**Crystals of three elements and their minimum direct gaps**

For 8 crystals of three elements we ran LDA calculations in FLEUR MaX-R8.1. The table shows the resulting minimum direct gaps. All structures used here were first relaxed with r2SCAN. We list the mean atomic mass for reference. It is obtained from the formula alone.

| crystal | structure | mean atomic mass (u) | minimum direct gap (eV) |
|---|---|---|---|
| In6Br5Cl | C2/m | 94 | 0.9 |
| Cs2ZrBr6 | Fm-3m | 93 | 2.7 |
| BaTiO3 | Amm2 | 47 | 2.6 |
| VCoSi | half-Heusler | 46 | 1.0 |
| Li4HgP2 | R-3m | 41 | 1.3 |
| TiRuO3 | Cc | 39 | 0.8 |
| B2AsP | P-4m2 | 32 | 1.3 |
| Si3CO8 | C2/m | 19 | 3.1 |

The minimum direct gap ranges from 0.8 eV for TiRuO3 up to 3.1 eV for Si3CO8. Sorting by minimum direct gap does not bring any clear order into mean atomic mass for this set.